Listed here are 6 single layers and their minimum direct gap and electron affinity, each value calculated by GPAW with PBEsol+SOC. Relaxation of the structures was done earlier, with PBEsol.

| crystal | minimum direct gap (eV) | electron affinity (eV) |
|---|---|---|
| AlBP2 | 1.754 | 3.67 |
| AlBAs2 | 1.551 | 3.72 |
| AlBSb2 | 0.942 | 4.20 |
| GaSBr | 1.528 | 4.86 |
| Ti2SeS3 | 0.407 | 5.91 |
| HfSnS4 | 0.901 | 6.27 |

Crystals with a larger minimum direct gap mostly have a smaller electron affinity, with some exceptions. One exception: the minimum direct gap of GaSBr is larger than that of AlBSb2, 1.528 eV against 0.942 eV, yet its electron affinity, 4.86 eV, is larger than 4.20 eV.